**Calculated minimum direct gaps of crystals that contain fluorine**

We calculated the minimum direct gaps of 15 crystals that contain fluorine using SCAN as implemented in GPAW 26.7.0. The table below collects the values. Before these calculations, the crystal structures had been relaxed with PBE. No calculation was needed for the mean atomic mass, which followed from each formula.

```
crystal    structure  minimum direct gap (eV)  mean atomic mass (u)
LiAsF6           R-3                    5.740                    24
CaF2        fluorite                    7.929                    26
NaAsF6           R-3                    5.862                    26
KAsF6            R-3                    6.044                    29
RbAsF6           R-3                    5.974                    34
YF3             Pnma                    8.412                    36
LiAgF2        Pmn2_1                    1.977                    38
Rb2GeF6        P-3m1                    6.514                    40
Rb2ZrF6        P-3m1                    7.520                    42
SrF2        fluorite                    7.425                    42
Rb2SnF6        P-3m1                    5.993                    45
BaCaCl2F2       R-3m                    3.685                    48
Rb2HfF6        P-3m1                    7.861                    51
SnF2        P4_12_12                    4.184                    52
BaCdCl2F2       R-3m                    3.632                    60
```

The largest minimum direct gap belonged to YF3 (8.412 eV), the smallest to LiAgF2 (1.977 eV). Knowing the mean atomic mass of a crystal here said little about its minimum direct gap. The series LiAsF6 5.740 eV, NaAsF6 5.862 eV, KAsF6 6.044 eV, RbAsF6 5.974 eV replaced one element by the next one down its group, but the minimum direct gap did not change in one direction only.